### Crystals that contain oxygen: density and volume per atom

Calculations with MACE-MPA-0+D3(BJ) in MACE supplied the density and volume per atom shown for the 15 crystals that contain oxygen in this table. No calculation lies behind the mean atomic mass, which is determined by the composition given in the formula.

```
crystal               density (g/cm³)  volume per atom (Å³)  mean atomic mass (u)
Ru2Bi2O7 (Fd-3m)                 8.74                  12.6                  66.6
Sr2TaBiO6 (I4/m)                 7.33                  15.0                  66.1
NaLiTa2O6 (Cmmm)                 6.91                  11.7                  48.8
Ba2TiSnO6 (Fm-3m)                6.61                  13.5                  53.7
Ba2LaSbO6 (C2/m)                 6.44                  16.3                  63.1
NaLaSn2O6 (Fm-3m)                6.21                  13.2                  49.5
SrCeO3 (P3m1)                    5.98                  15.3                  55.1
AlInO3 (P6_3/mmc)                5.71                  11.0                  38.0
ZrSnO4 (I4_1/amd)                5.59                  13.6                  45.7
MgGaInO4 (R3m)                   5.47                  11.8                  39.0
MgGeO3 (R32)                     4.91                   9.8                  29.0
Li4NbBi2SbO12 (Imm2)             4.72                  15.0                  42.6
Cs2CdS2O6 (R-3m)                 4.45                  18.3                  48.9
Ba2Al3GaO8 (P3)                  4.25                  15.5                  39.5
NaLiO (P4/nmm)                   2.61                   9.8                  15.3
```

No crystal here exceeds Ru2Bi2O7 in density, and none falls below NaLiO, whose value of 2.61 g/cm³ compares with 8.74 g/cm³ for Ru2Bi2O7. Sorting the table by density shows the mean atomic mass changing in the same direction in most cases, if not in all. Compare AlInO3 with Cs2CdS2O6. The former has the higher density, 5.71 g/cm³ against 4.45 g/cm³, but its mean atomic mass is lower, 38.0 u against 48.9 u. The lower density of Cs2CdS2O6 comes entirely from the space its atoms occupy. At 18.3 Å³ per atom, compared with 11.0 Å³ for AlInO3, the larger volume more than offsets the heavier atoms. Separating out the 3 crystals that contain bismuth gives a mean density of 6.93 g/cm³ for that group and 5.43 g/cm³ for the remainder.